**Data brief on films with (100) faces: surface energy, mean nearest-neighbour distance, minimum direct gap and electron affinity**

Below are the surface energy, mean nearest-neighbour distance, minimum direct gap and electron affinity of 16 films with (100) faces, each calculated with PBEsol using the unnamed code.

```
crystal	crystal structure	film	surface energy (J/m²)	mean nearest-neighbour distance (Å)	minimum direct gap (eV)	electron affinity (eV)
Sc2O3(100)	C2/m	11.3 Å	1.02	2.036	3.723	2.8
Y2O3(100)	C2/m	11.3 Å	1.23	2.211	3.603	1.6
LaTaSi2O8(100)	I-4m2	6.9 Å	0.53	1.730	3.344	4.0
HfSiO4(100)	Pmn2_1	4.5 Å	1.62	1.735	3.119	3.5
ZrTiO4(100)	Pmma	9.7 Å	0.86	1.937	2.683	4.2
TiO2(100)	P2_1/c	14.1 Å	1.22	1.881	2.276	5.3
AlGa2N3(100)	Imm2	9.5 Å	2.11	1.871	2.072	3.9
ZnCd4Te4Se(100)	I-4m2	4.5 Å	0.25	2.641	1.774	3.6
Mg2Zn2HgSe5(100)	I-4m2	8.3 Å	0.38	2.461	1.385	4.2
AlCu2BS4(100)	I-4	7.6 Å	1.22	2.018	1.166	4.6
In5Sb2P3(100)	Imm2	8.6 Å	0.53	2.585	1.035	3.9
Ag2S(100)	P4_32_12	8.9 Å	0.33	2.426	0.947	4.5
Ga5SbAs2P2(100)	Imm2	4.0 Å	0.57	2.362	0.817	3.8
CdSn4Se5(100)	I4/m	9.3 Å	0.34	2.755	0.745	3.9
CaCu2O3(100)	Pmmn	8.1 Å	0.58	1.902	0.455	3.9
PbO2(100)	Pbcn	10.1 Å	1.17	2.121	0.242	7.5
```

The surface energy is highest for AlGa2N3(100) and lowest for ZnCd4Te4Se(100), at 2.11 J/m² and 0.25 J/m² respectively. On the whole, a higher surface energy mostly comes with a smaller mean nearest-neighbour distance here. Y2O3(100) and LaTaSi2O8(100) do not fit the tendency. With 1.23 J/m² against 0.53 J/m², Y2O3(100) has the higher surface energy, while its mean nearest-neighbour distance of 2.211 Å is larger than the 1.730 Å of LaTaSi2O8(100).